What follows is a table of 19 films with (010) faces together with their density of states near the Fermi level and work function, each value calculated with PBE in GPAW 26.7.0.

| crystal | crystal structure | film | DOS within 0.2 eV of the Fermi level (states/eV per atom) | work function (eV) |
|---|---|---|---|---|
| Ba4Al2SbAs(010) | – | 10 Å, As at the surface | 0.903 | 2.723 |
| HfTi2CN2(010) | Immm | 8.9 Å | 0.320 | 3.040 |
| Zr3TiN2(010) | Amm2 | 15.4 Å | 0.761 | 3.363 |
| ZrTiN(010) | Cmmm | 3.8 Å | 1.028 | 3.477 |
| ZrSi(010) | – | 8 Å, Si at the surface | 0.478 | 3.531 |
| Hf3W3Se2O10(010) | – | 10 Å, Se at the surface | 0.660 | 3.992 |
| Ti4GaCdSi2(010) | – | 10 Å, Cd at the surface | 0.885 | 4.215 |
| PdSn(010) | – | 8 Å, Pd at the surface | 0.449 | 4.332 |
| ZrHf2TaSi4(010) | – | 11 Å, Ta at the surface | 0.653 | 4.400 |
| MoSiGe(010) | Cmmm | 4.0 Å | 1.309 | 4.468 |
| Co9Cu(010) | Amm2 | 12.5 Å | 0.902 | 4.470 |
| NbMo(010) | Cmmm | 11.5 Å | 0.862 | 4.482 |
| W2MoSi6(010) | Fmmm | 15.7 Å | 0.351 | 4.504 |
| NbWMo(010) | – | 9 Å, Mo at the surface | 0.864 | 4.522 |
| PtGe2(010) | Pnnm | 12.6 Å | 0.445 | 4.548 |
| TiW(010) | Cmmm | 9.1 Å | 1.489 | 4.619 |
| FeSb2(010) | – | 13 Å, Sb at the surface | 0.819 | 4.691 |
| Pt3Te2Se4(010) | C2/m | 7.7 Å | 0.506 | 4.846 |
| Co2Si(010) | Pnma | 5.6 Å | 1.022 | 4.852 |

In this table, density of states near the Fermi level and work function show no clear relation to each other. The highest density of states near the Fermi level in this set belongs to TiW(010) (1.489 states/eV per atom), and the lowest density of states near the Fermi level belongs to HfTi2CN2(010) (0.320 states/eV per atom).